# Calculated density of states near the Fermi level and work function for films that contain carbon

This table gives computed density of states near the Fermi level and work function for 7 films that contain carbon. The calculations used SCAN as implemented in GPAW. All structures had been relaxed with PBEsol before these calculations.

```
crystal          crystal structure                    film  DOS within 0.2 eV of the Fermi level (states/eV per atom)  work function (eV)
V2C(10-10)                       –  10 Å, V at the surface                                                      0.696                3.32
V2AlC(11-20)              P6_3/mmc                   7.2 Å                                                      0.616                3.83
V3WC2(10-10)                     –  10 Å, W at the surface                                                      0.534                4.07
TiWC2(11-20)                     –  8 Å, Ti at the surface                                                      0.456                4.13
Si2GeC(100)                  P-4m2                  12.2 Å                                                      0.125                4.43
TiC(001)                 rock salt                  12.9 Å                                                      0.129                4.58
TaMoSi2GeC(100)                  –   8 Å, C at the surface                                                      0.454                4.64
```

A larger work function usually goes with a lower density of states near the Fermi level in this set. TaMoSi2GeC(100) and Si2GeC(100) form an exception. TaMoSi2GeC(100) leads in work function, with 4.64 eV against 4.43 eV. Its density of states near the Fermi level is higher nonetheless, with 0.454 states/eV per atom against 0.125 states/eV per atom. At 4.64 eV, TaMoSi2GeC(100) shows the largest work function of the set. V2C(10-10) shows the smallest, with 3.32 eV.